## Calculated electron affinity, ionisation energy and band gap for films that contain aluminium

The table lists the electron affinity, ionisation energy and band gap of 16 films that contain aluminium. All values were calculated with LDA in SIESTA. The geometries come from an earlier relaxation with PBE.

| crystal | crystal structure | film | electron affinity (eV) | ionisation energy (eV) | band gap (eV) |
|---|---|---|---|---|---|
| Al2GaAs3(100) | Imm2 | 6.1 Å | 5.016 | 5.36 | 0.339 |
| Al5AsP4(100) | I-4 | 13.2 Å | 4.631 | 5.03 | 0.399 |
| AlIn2AsP2(11-20) | P3m1 | 6.2 Å | 4.736 | 5.35 | 0.619 |
| AlGaInAs3(010) | Imm2 | 8.3 Å | 4.090 | 5.17 | 1.079 |
| ScAlN2(110) | P4/mmm | 8.7 Å | 2.576 | 3.85 | 1.269 |
| AlIn2SbAs2(100) | Imm2 | 4.4 Å | 3.930 | 5.25 | 1.318 |
| Al3GaSb4(11-20) | R3m | 4.4 Å | 3.715 | 5.12 | 1.401 |
| Al2GaInN4(010) | Cm | 8.1 Å | 4.298 | 5.70 | 1.402 |
| Al2InSb2As(11-20) | P3m1 | 4.4 Å | 3.746 | 5.25 | 1.504 |
| AlP(11-20) | wurtzite | 11.7 Å | 3.935 | 5.70 | 1.766 |
| AlGaInP3(11-20) | P3m1 | 4.0 Å | 3.829 | 5.81 | 1.984 |
| GaAlN2(11-20) | R3m | 6.3 Å | 4.024 | 6.02 | 1.991 |
| AlInO3(100) | C2/m | 12.8 Å | 4.756 | 6.98 | 2.226 |
| AlGaO3(10-11) | R-3 | 16.3 Å | 4.911 | 7.30 | 2.390 |
| ScAlO3(11-20) | R3c | 7.7 Å | 3.278 | 6.87 | 3.597 |
| Al2O3(0001) | R-3c | 13.1 Å | 2.044 | 6.93 | 4.886 |

There is a positive tendency. Where the band gap is larger, the ionisation energy is mostly higher too. An exception: Al3GaSb4(11-20) has a larger band gap than Al2GaAs3(100) (1.401 eV against 0.339 eV). Its ionisation energy is lower all the same (5.12 eV against 5.36 eV). AlGaO3(10-11) has the highest ionisation energy in the table, 7.30 eV. ScAlN2(110) has the lowest ionisation energy, 3.85 eV. Crystals that contain oxygen: 4 entries, mean ionisation energy 7.02 eV. All others: mean ionisation energy 5.30 eV.